Calculations with HSE06@PBE in GPAW supply the band gaps of the 13 crystals that contain selenium gathered in the following table. All structures had first been relaxed with LDA. The mean atomic mass in the table is not a result of the calculations but follows from the formula.

```
crystal,structure,mean atomic mass (u),band gap (eV)
BeSe,zinc blende,43.99,3.40
Zn3SeS2,Cc,56.54,3.15
Mg3SeS2,P-3m1,36.00,3.04
Mg3ZnTeSe3,P1,62.85,2.71
Cd2SeS,Pmn2_1,83.96,1.75
K5SeCl3,P-62m,42.31,1.66
K2Sn2Se5,C2/c,78.94,1.57
CdSe,zinc blende,95.69,1.46
ZnCd3Te2Se2,Cmm2,101.97,1.40
Y4Te4SeS,Imm2,97.71,1.38
BaAu2Se4,I4_1/a,121.02,0.99
SrAu2Se4,I4_1/a,113.92,0.95
Pb3TeSeS,P3m1,143.37,0.57
```

Where the band gap is larger, the mean atomic mass is usually lower. For BeSe, the band gap of 3.40 eV exceeds the 3.04 eV of Mg3SeS2, yet its mean atomic mass is higher, 43.99 u against 36.00 u, contrary to the trend. Zn3SeS2 and K5SeCl3 likewise run against the tendency, since Zn3SeS2 combines a larger band gap (3.15 eV versus 1.66 eV for K5SeCl3) with a mean atomic mass of 56.54 u, which is higher than the 42.31 u found for K5SeCl3. At the top of the range in band gap stands BeSe with 3.40 eV, while Pb3TeSeS, with 0.57 eV, sits at the bottom.